Here you will find calculated values of the maximum atomic spin moment, density of states near the Fermi level and Fermi velocity for 15 crystals of two elements. The calculations were done with LDA in FLEUR. The calculations use structures that had first been relaxed with PBEsol.

```
crystal             max. spin moment of an atom (μB)  DOS within 0.2 eV of the Fermi level (states/eV per atom)  mean Fermi velocity (×10⁵ m/s)
CoPt2 (I4/mmm)                                 1.888                                                        1.0                             4.2
TaMn (Cmmm)                                    0.000                                                        1.1                             3.6
FePd3 (Pmmm)                                   3.040                                                        0.9                             3.5
CrN (rock salt)                                1.316                                                        0.9                             3.2
NiPd (CsCl type)                               0.000                                                        1.7                             2.9
Co2Rh (CdI2 type)                              1.607                                                        1.5                             2.9
CoGe (CsCl type)                               0.517                                                        1.0                             2.9
MnPd3 (Cu3Au type)                             3.608                                                        1.1                             2.8
MgTi (P4/mmm)                                  0.000                                                        1.6                             2.7
NiPd (WC type)                                 0.792                                                        2.0                             2.2
VCl2 (fluorite)                                2.466                                                        0.7                             2.1
Mn3Ge (Cu3Au type)                             1.551                                                        1.2                             1.9
AlFe3 (Fm-3m)                                  2.210                                                        1.2                             1.8
Ni3Ir (Pmm2)                                   0.488                                                        1.9                             1.6
TbH2 (fluorite)                                5.851                                                        3.9                             0.5
```

Comparing the maximum atomic spin moment with the density of states near the Fermi level across the table, no clear pattern appears. The 3 crystals that contain nickel have a mean maximum atomic spin moment of 0.427 μB, and the others one of 2.005 μB.